This table collects the calculated Debye temperature and shear modulus of 9 crystals of two elements. Quantum ESPRESSO serves for all calculations, which use WC.

```
crystal     structure  elastic Debye temperature (K)  shear modulus (GPa)
TiZn3      Cu3Au type                          365.4                   50
TiPt3      Cu3Au type                          354.9                  122
ZnIn2        fluorite                          162.1                   13
IrSi2        fluorite                          223.5                   24
LaMg        CsCl type                          231.1                   21
Al2Co    antifluorite                          478.5                   53
ZrZn3      Cu3Au type                          348.2                   52
HgTe      zinc blende                          135.7                   14
ZnSe      zinc blende                          272.8                   29
```

The shear modulus ranges from 13 GPa for ZnIn2 to 122 GPa for TiPt3. The Debye temperature and the shear modulus follow a common trend: where the Debye temperature is higher, the shear modulus is usually higher too. The trend does not hold for TiZn3 and TiPt3. Although the Debye temperature of TiZn3 is higher (365.4 K against 354.9 K), its shear modulus is lower (50 GPa against 122 GPa). Although the Debye temperature of TiPt3 (354.9 K) is close to that of ZrZn3 (348.2 K), their shear modulus differs clearly, at 122 GPa and 52 GPa. The 3 crystals that belong to the Cu3Au type have a mean shear modulus of 75 GPa, and the remaining ones a mean shear modulus of 26 GPa.